# Crystals of space group R-3m that contain nitrogen: mean nearest-neighbour distance, elastic constant C12 and elastic constant C33

For 11 crystals of space group R-3m that contain nitrogen we calculated the mean nearest-neighbour distance, elastic constant C12 and elastic constant C33 with MACE-MPA-0 in MACE 0.3.16. The values are set out in the following table.

```
crystal	mean nearest-neighbour distance (Å)	C12 (GPa)	C33 (GPa)
TiSi5N8	1.8370	144	630.6
Hf3Si3N8	1.8993	149	507.6
ZrSi5N8	1.8592	141	480.6
Ga3AlN4	2.1000	128	464.3
Zr5C2N3	2.3121	148	454.7
Ti3Nb2N5	2.1294	170	356.6
Y3AlN4	2.3406	133	344.4
TaCrN2	2.0932	238	315.7
YSc2InN4	2.3161	111	293.1
ZrCdN2	2.3137	137	214.5
TiPbN2	2.2708	94	173.3
```

A larger mean nearest-neighbour distance tends to go with a lower elastic constant C33, although not in every case. Compare Y3AlN4 with TiPbN2: mean nearest-neighbour distance 2.3406 Å against 2.2708 Å, elastic constant C33 344.4 GPa against 173.3 GPa. Here the larger mean nearest-neighbour distance comes with a higher elastic constant C33, contrary to the tendency.